**Point defects in crystals that contain sulfur and their distance to the site's neighbours and maximum gap near the Fermi level**

The table below lists the distance to the site's neighbours and maximum gap near the Fermi level of 8 point defects in crystals that contain sulfur, all calculated at the GFN1-xTB level with tblite.

| crystal | crystal structure | defect | mean distance to neighbours (Å) | max. gap near the Fermi level (eV) |
|---|---|---|---|---|
| TiSeS | – | Sb-doped, sheet, cell of 36 atoms | 2.826 | 0.5 |
| TiS2 | – | As-doped, sheet, cell of 36 atoms | 2.571 | 0.5 |
| MoS2 | P6_3/mmc | As-doped, +3.6% biaxial strain in the (0001) plane, cell of 24 atoms | 2.601 | 0.7 |
| W2Se3S | Cm | 8.33% Nb | 2.499 | 1.1 |
| WSeS | – | 14.3% Cr, sheet | 2.370 | 1.2 |
| ZrS2 | – | 7.14% As, sheet | 2.605 | 0.5 |
| WS2 | P6_3/mmc | V-doped, cell of 24 atoms | 2.367 | 0.7 |
| ZrSeS | – | Sb-doped, sheet, cell of 36 atoms | 2.848 | 0.4 |

A larger distance to the site's neighbours tends to go with a smaller maximum gap near the Fermi level in this table. The tendency does not hold for W2Se3S with 8.33% Nb and V-doped WS2. Although the distance to the site's neighbours of W2Se3S with 8.33% Nb is larger (2.499 Å as against 2.367 Å), its maximum gap near the Fermi level of 1.1 eV is larger than the 0.7 eV of V-doped WS2.